The values in the table are not measured but calculated: band gap, ionisation energy and electron affinity for 9 films with (010) faces, obtained with PBEsol in VASP. These calculations start from structures that had already been relaxed with PBE.

| crystal | crystal structure | film | band gap (eV) | ionisation energy (eV) | electron affinity (eV) |
|---|---|---|---|---|---|
| CaMgF4(010) | Cmmm | 14.3 Å | 5.7 | 8.29 | 2.6 |
| NaAlO2(010) | Pna2_1 | 3.5 Å | 2.6 | 5.36 | 2.8 |
| HfO2(010) | Pca2_1 | 15.1 Å | 3.5 | 7.09 | 3.5 |
| Al2GaIn2As5(010) | Cm | 8.4 Å | 1.2 | 5.14 | 4.0 |
| Ga3AlAs4(010) | Cm | 10.2 Å | 1.2 | 5.22 | 4.0 |
| ZnCdHgTe3(010) | Cm | 9.2 Å | 1.1 | 5.21 | 4.1 |
| GaIn2SbAs2(010) | Imm2 | 13.1 Å | 0.4 | 4.60 | 4.2 |
| ZnWO4(010) | P2/c | 11.6 Å | 2.9 | 7.27 | 4.4 |
| Al2AsP(010) | Cm | 9.9 Å | 0.8 | 5.52 | 4.7 |

- If we order the crystals by electron affinity, the band gap mostly falls along the list.
- Not every pair follows this. Although ZnWO4(010) has a larger electron affinity than Al2GaIn2As5(010) (4.4 eV against 4.0 eV), its band gap is larger (2.9 eV against 1.2 eV).
- The electron affinity ranges from 2.6 eV for CaMgF4(010) up to 4.7 eV for Al2AsP(010).
- The 4 crystals that contain arsenic have a mean electron affinity of 4.2 eV. The others have a mean of 3.5 eV.